Below are the minimum direct gap and ionisation energy of 10 films that contain barium. All values come from PBEsol calculations run in Quantum ESPRESSO.

```
crystal         crystal structure    film  minimum direct gap (eV)  ionisation energy (eV)
BaCl2(10-10)                P-62m  13.9 Å                      4.6                   6.860
BaNaP(10-10)                P-62m  13.6 Å                      0.6                   2.403
BaZnSO(100)                  Cmcm   5.9 Å                      2.0                   4.636
Ba2LaNbO6(010)               C2/m  12.1 Å                      2.6                   5.024
Ba2ZrO4(001)               I4/mmm   6.7 Å                      2.8                   3.794
BaSrZr2O6(100)              I-42m  11.6 Å                      3.6                   5.864
BaS2(001)                    Cmcm   6.0 Å                      2.0                   3.909
Ba2MgSO6(110)               Fm-3m   5.5 Å                      1.4                   4.755
BaCSNCl(010)               P2_1/m  11.4 Å                      3.9                   5.601
BaSeS(010)                     Cc   4.8 Å                      1.7                   5.297
```

Looking across the table, minimum direct gap and ionisation energy tend to rise together, although the trend is not strict. For Ba2ZrO4(001) and BaSeS(010), things go the other way: Ba2ZrO4(001) leads in minimum direct gap with 2.8 eV against 1.7 eV, but its ionisation energy is lower, at 3.794 eV compared with 5.297 eV. One more exception appears for BaS2(001) and Ba2MgSO6(110). Even though BaS2(001) has the larger minimum direct gap, 2.0 eV versus 1.4 eV for Ba2MgSO6(110), the ionisation energy of BaS2(001) is lower, with 3.909 eV versus 4.755 eV. For minimum direct gap, the range runs from 0.6 eV for BaNaP(10-10) up to 4.6 eV for BaCl2(10-10).